# Crystals of two elements, calculated Drude plasma energy and product of resistivity and mean free path

Below are the Drude plasma energy and product of resistivity and mean free path of 12 crystals of two elements. The values come from PBEsol calculations done in Quantum ESPRESSO 7.5, not from measurement.

| crystal | Drude plasma energy (eV) | resistivity × mean free path (×10⁻¹⁶ Ω m²) |
|---|---|---|
| NiPd (P4/mmm) | 7.1 | 4.43 |
| CuPt2 (I4/mmm) | 6.7 | 5.46 |
| CrB2 (P6/mmm) | 5.7 | 5.64 |
| CrMo (Cmmm) | 7.5 | 5.79 |
| NiSb (NiAs type) | 6.3 | 9.78 |
| ZrBr2 (fluorite) | 2.7 | 12.84 |
| LaMg (CsCl type) | 3.8 | 14.40 |
| Li3In2 (R-3m) | 5.4 | 16.84 |
| LaGa2 (P6/mmm) | 3.9 | 16.89 |
| Ti3C2 (R-3m) | 3.2 | 16.93 |
| Sc2C (I4_1/amd) | 2.0 | 24.90 |
| ScAs (rock salt) | 3.1 | 36.97 |

In most cases, the crystal with the larger product of resistivity and mean free path has the lower Drude plasma energy. Against the tendency, the Drude plasma energy of LaGa2 is higher than that of ZrBr2 (3.9 eV against 2.7 eV), even though LaGa2 has the larger product of resistivity and mean free path (16.89 ×10⁻¹⁶ Ω m² against 12.84 ×10⁻¹⁶ Ω m²).